Calculated effective hole mass and mean nearest-neighbour distance for crystals of four elements

Below are 13 crystals of four elements. For each one, the table gives effective hole mass and mean nearest-neighbour distance. The values come from r2SCAN+D3(BJ)-ATM calculations in the unnamed plane-wave code.

| crystal | structure | hole mass (mₑ) | mean nearest-neighbour distance (Å) |
|---|---|---|---|
| AlGaAg2S4 | I-4 | 0.76 | 2.33 |
| Al2GaIn2N5 | R3m | 0.46 | 1.94 |
| YSc2In2N5 | R3m | 0.43 | 2.29 |
| Li2In2SeS3 | C2 | 0.61 | 2.45 |
| AlCdNO | Pmc2_1 | 1.06 | 1.92 |
| NaY2CuS4 | Cmcm | 0.74 | 2.55 |
| ZnAg2SnS4 | Pmn2_1 | 0.44 | 2.38 |
| K4CdAsP | R3m | 2.18 | 2.93 |
| BaTiAl2O6 | R32 | 1.01 | 1.92 |
| Al2GaIn2As5 | R3m | 0.15 | 2.48 |
| NaLaZr2O6 | Amm2 | 1.47 | 2.13 |
| NbCu3Se2S2 | Cmm2 | 0.66 | 2.35 |
| MgZn3Cd2O6 | P31m | 0.60 | 1.99 |

In this table, mean nearest-neighbour distance and effective hole mass show no clear relation.